What follows is a table of 9 crystals of three elements with their density, elastic constant C11 and elastic constant C33, each value calculated with PET-MAD-S 1.6 in UPET 0.3.1.

| crystal | structure | density (g/cm³) | C11 (GPa) | C33 (GPa) |
|---|---|---|---|---|
| TaNbN | P3m1 | 11.8 | 355 | 380.09 |
| Ta2AlC | R-3m | 11.6 | 314 | 236.57 |
| Zr3CN | R-3 | 6.7 | 303 | 311.72 |
| Hf3W3Sb2 | R32 | 14.9 | 277 | 253.39 |
| TaAl6Cu | P4/mmm | 5.6 | 213 | 172.67 |
| MgCu2Se2 | P-4m2 | 5.3 | 104 | 80.50 |
| CaAg2S2 | P-3m1 | 5.1 | 94 | 84.33 |
| La2Br3F3 | P-6 | 5.4 | 83 | 112.64 |
| GaAg2Sn | P-6m2 | 8.5 | 79 | 94.38 |

The density follows the elastic constant C33 fairly well, in the sense that crystals whose elastic constant C33 is higher mostly have a higher density too. An example that does not follow the pattern is Zr3CN, whose elastic constant C33 of 311.72 GPa exceeds the 236.57 GPa of Ta2AlC, while the density of Zr3CN (6.7 g/cm³) is lower than that of Ta2AlC (11.6 g/cm³). No crystal in the table has a density above that of Hf3W3Sb2, which is 14.9 g/cm³, or below that of CaAg2S2, which is 5.1 g/cm³.